Here we report the distance to the site's neighbours, substitution energy and change in volume per atom for 11 carbon-doped crystals, all calculated with MACE-MPA-0 using MACE.

```
crystal     crystal structure                     defect  mean distance to neighbours (Å)  substitution energy (eV)  change in volume (%)
GaP                  wurtzite  C-doped, cell of 36 atoms                            2.051                       2.3                -2.335
Sc2GaIn2N5                R3m  C-doped, cell of 40 atoms                            2.284                       2.6                 0.565
HfN                 rock salt  C-doped, cell of 32 atoms                            2.246                       1.1                 0.264
AlGaPN                     Pm  C-doped, cell of 32 atoms                            2.013                       2.0                -0.256
YN                   P6_3/mmc  C-doped, cell of 48 atoms                            2.416                       3.9                 0.560
Zr4HfN5                  Immm  C-doped, cell of 30 atoms                            2.280                       1.2                 0.329
YSc2N3                   C2/m  C-doped, cell of 24 atoms                            2.373                       3.4                 1.064
V5S4                     I4/m  C-doped, cell of 27 atoms                            2.152                       1.7                -1.811
Fe2B                   I4/mcm  C-doped, cell of 24 atoms                            2.155                       1.8                -0.560
YB2                    P6/mmm  C-doped, cell of 24 atoms                            1.835                       0.5                -1.601
MoP                   WC type  C-doped, cell of 36 atoms                            2.333                       2.5                -1.445
```

The change in volume per atom ranges from -2.335 % for C-doped GaP to 1.064 % for C-doped YSc2N3. In most cases, a crystal whose change in volume per atom is larger also has a larger distance to the site's neighbours. C-doped HfN breaks the pattern relative to C-doped MoP. Its change in volume per atom is larger (0.264 % against -1.445 %), while its distance to the site's neighbours is smaller (2.246 Å against 2.333 Å). The 6 crystals that contain nitrogen have a mean change in volume per atom of 0.421 %. The others average -1.550 %.

Each defect energy describes a neutral defect whose atoms come from or go to the pure elements.